### Table of layer spacing, mean nearest-neighbour distance, density of states near the Fermi level and energy above the bulk: sheets that contain sulfur

The following table holds 6 sheets that contain sulfur together with their layer spacing, mean nearest-neighbour distance, density of states near the Fermi level and energy above the bulk, all calculated by me with PBE+D3(BJ) in GPAW.

\begin{tabular}{lrrrrr}
\hline
crystal & form & layer spacing (Å) & mean nearest-neighbour distance (Å) & DOS within 0.2 eV of the Fermi level (states/eV per atom) & energy above the bulk (J/m²) \\
\hline
PtTeS & 5 layers & 5.416 & 2.563 & 0.5 & 1.00 \\
LuVS6 & 2 layers & 9.030 & 2.276 & 0.3 & 0.48 \\
TaTeS & 5 layers & 6.393 & 2.576 & 0.7 & 0.65 \\
GaIn2S4 & 2 layers & 12.617 & 2.459 & 0.4 & 0.31 \\
Hf4Te4SeS3 & 2 layers & 6.312 & 2.662 & 0.2 & 0.45 \\
CdSnS3 & 3 layers & 8.515 & 2.561 & 0.3 & 0.47 \\
\hline
\end{tabular}

Crystals with a larger layer spacing mostly have a smaller mean nearest-neighbour distance. The tendency does not hold for TaTeS and PtTeS: although the layer spacing of TaTeS (6.393 Å) is larger than that of PtTeS (5.416 Å), the mean nearest-neighbour distance of TaTeS (2.576 Å) is larger than that of PtTeS (2.563 Å). The mean nearest-neighbour distance ranges from 2.276 Å for LuVS6 up to 2.662 Å for Hf4Te4SeS3.